Table of density of states near the Fermi level and work function for films that contain titanium

Here you find calculated density of states near the Fermi level and work function for 11 films that contain titanium. The method is rev-vdW-DF2, and the program is CP2K 2026.2. Before these calculations, the structures were relaxed with a different method, PBE.

| crystal | crystal structure | film | DOS within 0.2 eV of the Fermi level (states/eV per atom) | work function (eV) |
|---|---|---|---|---|
| TiN(001) | rock salt | 10.6 Å | 0.442 | 3.17 |
| TiNb2CN2(110) | I4mm | 8.8 Å | 0.499 | 3.60 |
| ZrTiSi2Ge2(110) | F222 | 11.0 Å | 0.503 | 4.09 |
| ZrTi2N3(10-10) | P-3m1 | 10.7 Å | 0.476 | 4.18 |
| TiNbSi4(110) | F222 | 6.3 Å | 0.607 | 4.48 |
| TiAl6Mo(010) | C2/m | 3.8 Å | 1.105 | 4.48 |
| TiMoSi2(100) | – | 8 Å, Ti at the surface | 0.732 | 4.53 |
| TiTaSi2(11-20) | R-3m | 3.6 Å | 0.649 | 4.63 |
| TiW2(010) | Cmmm | 6.7 Å | 1.155 | 4.78 |
| TiNbP2(100) | Imm2 | 6.6 Å | 0.982 | 4.78 |
| TiTa(110) | CsCl type | 6.9 Å | 1.647 | 4.91 |

Compare the work function and density of states near the Fermi level columns. Mostly, where the work function is larger, the density of states near the Fermi level is higher too. The trend is not strict. For TiTaSi2(11-20) the work function is 4.63 eV, for TiAl6Mo(010) it is 4.48 eV. So TiTaSi2(11-20) has the larger work function. But the density of states near the Fermi level of TiTaSi2(11-20) (0.649 states/eV per atom) is lower than that of TiAl6Mo(010) (1.105 states/eV per atom). 3 crystals in the table contain nitrogen. Their mean work function is 3.65 eV. For the others, the mean is 4.58 eV.